## Results for point defects in crystals that contain iron: maximum atomic spin moment and distance to the site's neighbours

This table lists the maximum atomic spin moment and distance to the site's neighbours of 20 point defects in crystals that contain iron, as calculated with PBE in VASP 6.6.1.

| crystal | crystal structure | defect | max. spin moment of an atom (μB) | mean distance to neighbours (Å) |
|---|---|---|---|---|
| LuFe2 | cubic Laves | 25% Sc | 1.77 | 2.963 |
| NaFeAs | P4/nmm | Hf-doped, cell of 24 atoms | 1.92 | 2.767 |
| Fe2Ni2PdPt3 | Cmmm | 25% Co | 3.16 | 2.679 |
| Fe2Ni3PdRu2 | P4mm | 8.33% Ag | 2.87 | 2.659 |
| Fe2CoNi | P4/mmm | 12.5% Cu | 2.75 | 2.640 |
| Fe3Ni2 | P4/mmm | 12.5% Pt | 2.70 | 2.592 |
| MnFeNi2 | P4/mmm | 12.5% Cu | 3.39 | 2.582 |
| Fe6PdPt | P4/mmm | Ni-doped, cell of 32 atoms | 2.73 | 2.570 |
| Fe | Fmmm | Ru-doped, −1.2% biaxial strain in the (110) plane, cell of 32 atoms | 1.84 | 2.514 |
| FeCo | CsCl type | 25% Pd | 2.85 | 2.513 |
| Fe3Co5 | Pmm2 | 8.33% Ru | 2.72 | 2.507 |
| Fe3Re | P6_3/mmc | Cr-doped, cell of 24 atoms | 0.51 | 2.501 |
| Fe4Co3Ni | P4/mmm | 16.7% Cu | 2.75 | 2.486 |
| FeCo2Si | Heusler | Ga-doped, cell of 32 atoms | 2.81 | 2.486 |
| Fe3Co2Ni | P-3m1 | Cu-doped, cell of 36 atoms | 2.76 | 2.480 |
| Fe2P | P-62m | Se-doped, cell of 27 atoms | 2.18 | 2.375 |
| Li2Fe2AsP | P4mm | Se-doped, cell of 24 atoms | 0.00 | 2.319 |
| ScFeBi2O6 | R3 | Ti-doped, cell of 40 atoms | 3.84 | 2.018 |
| GaFeO3 | R32 | Si-doped, cell of 40 atoms | 3.94 | 1.840 |
| SrFeNO2 | P4/mmm | 16.7% C | 2.23 | 1.766 |

Maximum atomic spin moment ranges from 0.00 μB for Se-doped Li2Fe2AsP to 3.94 μB for Si-doped GaFeO3. For this set of crystals, maximum atomic spin moment and distance to the site's neighbours vary without any clear connection.